**Table of mean nearest-neighbour distance, density and band gap for crystals of space group I4mm that contain tin**

Listed are 8 crystals of space group I4mm that contain tin and their mean nearest-neighbour distance, density and band gap. The calculations used r2SCAN and were carried out in GPAW. The mean atomic mass is not a calculated result. It follows from the chemical formula.

| crystal | mean nearest-neighbour distance (Å) | density (g/cm³) | mean atomic mass (u) | band gap (eV) |
|---|---|---|---|---|
| SrPtSn3 | 2.8232 | 8.083 | 127.8 | 0.00 |
| LaRhSn3 | 2.7470 | 7.902 | 119.6 | 0.00 |
| Rb2SnI5Cl | 3.0390 | 4.154 | 106.6 | 0.62 |
| CuAgSn | 2.7559 | 9.028 | 96.7 | 0.00 |
| Cs2SnBr5Cl | 2.8627 | 4.199 | 91.1 | 1.91 |
| Cd2SnSe2S | 2.7275 | 6.288 | 88.9 | 0.00 |
| Cs2SnPbBrCl5 | 3.0220 | 3.895 | 84.9 | 1.51 |
| Hf2TiSnPb4O12 | 2.0758 | 9.316 | 77.2 | 2.83 |

As a rule here, the band gap is smaller in crystals whose mean atomic mass is higher. Compare Rb2SnI5Cl with Cd2SnSe2S. With 106.6 u against 88.9 u, Rb2SnI5Cl has the higher mean atomic mass. Its band gap, however, is larger, at 0.62 eV against 0.00 eV.